For 9 crystals of four elements, the longitudinal speed of sound and Poisson's ratio come from calculations with PET-OMAD-S in UPET. The table collects them. The calculations do not give the mean atomic mass. It is derived from the formula of each crystal.

| crystal | structure | longitudinal speed of sound (km/s) | Poisson's ratio | mean atomic mass (u) |
|---|---|---|---|---|
| Ga3In2AuBi6 | P3m1 | 2.60 | 0.3819 | 157 |
| ZnHg3Te2Se2 | Cm | 2.96 | 0.3583 | 135 |
| ZnCdHgSe3 | Cm | 3.49 | 0.3490 | 103 |
| Mg3Zn4HgS8 | R3m | 4.96 | 0.3409 | 49 |
| Zn3CdTeSe3 | R3m | 3.95 | 0.3163 | 84 |
| Y6GaInN8 | C2/m | 6.43 | 0.3009 | 52 |
| Si3Ge3SnC | Cm | 5.79 | 0.2594 | 54 |
| GaBSbAs | R3m | 5.02 | 0.2450 | 69 |
| Y9ScIn2N12 | C2/m | 6.99 | 0.2365 | 52 |

The longitudinal speed of sound and the Poisson's ratio tend to move in opposite directions. A higher longitudinal speed of sound usually comes with a lower Poisson's ratio. Compare Y6GaInN8 with GaBSbAs. The longitudinal speed of sound is 6.43 km/s for Y6GaInN8 and 5.02 km/s for GaBSbAs. The Poisson's ratio is 0.3009 for Y6GaInN8 and 0.2450 for GaBSbAs, so it is higher for the crystal with the higher longitudinal speed of sound. Of the crystals in the table, 3 contain selenium. They average 3.47 km/s in longitudinal speed of sound. The remaining crystals average 5.30 km/s.